Calculations with G0W0@LDA in ABINIT give the minimum direct gaps of the 7 crystals of space group R3m listed below. The structures used here come from an earlier relaxation with PBEsol. The column of mean atomic masses is derived from the formulas rather than computed.

| crystal | mean atomic mass (u) | minimum direct gap (eV) |
|---|---|---|
| SrHfO3 | 63 | 6.206 |
| SrZrO3 | 45 | 5.798 |
| LiNbO3 | 30 | 5.452 |
| CaTiO3 | 27 | 4.778 |
| KNbO3 | 36 | 4.506 |
| SrTiO3 | 37 | 3.949 |
| PbTiO3 | 61 | 3.692 |

Knowing the mean atomic mass of a crystal here says little about its minimum direct gap.